## Calculated maximum atomic spin moments for a set of crystals that contain iron

Using WC within SIESTA 5.4.2, we calculated the maximum atomic spin moments of 8 crystals that contain iron. The results are collected in the table. Structural relaxation preceded the present calculations and was carried out with PBE. Unlike the other columns, the mean atomic mass is determined by the formula alone and not by the calculations.

| crystal | max. spin moment of an atom (μB) | mean atomic mass (u) |
|---|---|---|
| Fe2NiPt (P2/m) | 2.9 | 91.37 |
| Fe2NiPt (Pmmm) | 2.8 | 91.37 |
| Fe3Pd (Cmmm) | 2.8 | 68.49 |
| AlInFe2Co4 (R-3m) | 2.8 | 61.15 |
| FeNi5 (P-3m1) | 2.6 | 58.22 |
| LiFe3Co3SiGe3 (R3m) | 2.0 | 54.30 |
| FeAs (Pnma) | 1.3 | 65.38 |
| Fe2O3 (R-3c) | 1.0 | 31.94 |

Crystals with a higher mean atomic mass tend to have a larger maximum atomic spin moment. This tendency is not without exceptions. Although FeAs has the higher mean atomic mass (65.38 u against 58.22 u for FeNi5), its maximum atomic spin moment of 1.3 μB is smaller than that of FeNi5, 2.6 μB. For the 3 entries that contain nickel, the mean maximum atomic spin moment amounts to 2.8 μB, as against 2.0 μB for the rest. The maximum atomic spin moment ranges from 1.0 μB for Fe2O3 to 2.9 μB for Fe2NiPt (P2/m).